### Crystals of two elements: minimum direct gap and effective electron mass

I calculated the minimum direct gap and effective electron mass of 17 crystals of two elements with r2SCAN, using GPAW 26.7.0, and collected the results in the table below. The mean atomic mass follows from the chemical formula alone, so it is not a computed result.

| crystal | structure | mean atomic mass (u) | minimum direct gap (eV) | electron mass (mₑ) |
|---|---|---|---|---|
| AlF3 | ReO3 type | 21.0 | 9.4 | 0.564 |
| SiO2 | P4_12_12 | 20.0 | 6.4 | 0.526 |
| SiO2 | C222_1 | 20.0 | 6.4 | 0.557 |
| SrCl2 | fluorite | 52.8 | 6.0 | 0.397 |
| InF3 | ReO3 type | 43.0 | 5.4 | 0.431 |
| NaH | rock salt | 12.0 | 5.3 | 0.479 |
| YCl3 | P6_3/m | 48.8 | 4.5 | 1.273 |
| PbCl2 | rutile | 92.7 | 3.5 | 0.623 |
| MgTe | wurtzite | 76.0 | 3.2 | 0.194 |
| ZnS | P6_3mc | 48.7 | 2.8 | 0.198 |
| BaS | rock salt | 84.7 | 2.7 | 0.430 |
| Cs2O | R-3m | 93.9 | 1.9 | 0.387 |
| Al2Se3 | R3 | 58.2 | 1.7 | 0.207 |
| CuI | zinc blende | 95.2 | 1.6 | 0.183 |
| In2Se3 | P6_1 | 93.3 | 1.5 | 0.160 |
| Si9C | I-4 | 26.5 | 1.4 | 0.266 |
| Ga7Te10 | R32 | 103.8 | 1.2 | 0.750 |

- On the whole, a larger minimum direct gap goes with a lower mean atomic mass in this table.
- Against this tendency, the mean atomic mass of PbCl2 (92.7 u) is higher than that of Si9C (26.5 u), although PbCl2 has a larger minimum direct gap (3.5 eV against 1.4 eV).
- In this table AlF3 reaches the largest minimum direct gap, 9.4 eV, while Ga7Te10 has the smallest minimum direct gap, 1.2 eV.